Mean nearest-neighbour distance and density of crystals of space group C2/c

The mean nearest-neighbour distance and density of 7 crystals of space group C2/c fill the table below. None of these numbers is measured. MACE 0.3.16 computes them all with MACE-MPA-0+D3(BJ).

```
crystal    mean nearest-neighbour distance (Å)  density (g/cm³)
Cd2P3I                                    2.47              5.2
Li2ZrO3                                   2.10              4.2
NaNbO3                                    2.01              3.9
Zr3HfSe8                                  2.63              6.5
MgZnSi2O6                                 1.71              3.6
CaMgSi2O6                                 1.74              3.2
NiP2                                      2.17              4.7
```

Crystals with a larger mean nearest-neighbour distance mostly have a higher density as well. The trend does not hold for CaMgSi2O6 and MgZnSi2O6. The mean nearest-neighbour distance of CaMgSi2O6 (1.74 Å) exceeds that of MgZnSi2O6 (1.71 Å), while the density of CaMgSi2O6 (3.2 g/cm³) is lower than the 3.6 g/cm³ of MgZnSi2O6.